This section reports volume per atom and minimum direct gap of 13 crystals that contain hafnium, computed with PW91 in SIESTA. The column of mean atomic mass is included for reference and is determined by composition alone.

```
crystal              volume per atom (Å³)  minimum direct gap (eV)  mean atomic mass (u)
HfO2 (Pca2_1)                      11.353                    4.500                 70.16
ZrHfO4 (P-4m2)                     11.457                    4.230                 55.62
Ba3Hf2SnO9 (P-3m1)                 14.808                    4.117                 68.78
Ba2SrHf3O9 (P4/mmm)                14.626                    3.828                 69.45
HfTiO4 (Pc)                        11.047                    2.897                 48.39
HfSnPb2O6 (R3m)                    14.590                    2.880                 80.76
SrCaHfTiO6 (Pmm2)                  13.305                    2.809                 45.00
HfSnO4 (I4_1/a)                    11.742                    2.741                 60.20
SrHfTiPbO6 (Pmm2)                  13.592                    2.734                 61.72
HfSnO4 (P2_1/c)                    12.900                    1.979                 60.20
Ba2HfPbO6 (Fm-3m)                  15.726                    1.583                 75.63
Hf3GeO8 (Pmmm)                     12.157                    1.164                 61.34
HfGeO4 (P-4m2)                     10.956                    0.745                 52.52
```

At the upper end of the minimum direct gap range is HfO2 with 4.500 eV. At the lower end is HfGeO4 with 0.745 eV. In these data the mean atomic mass is not a useful indicator of the minimum direct gap.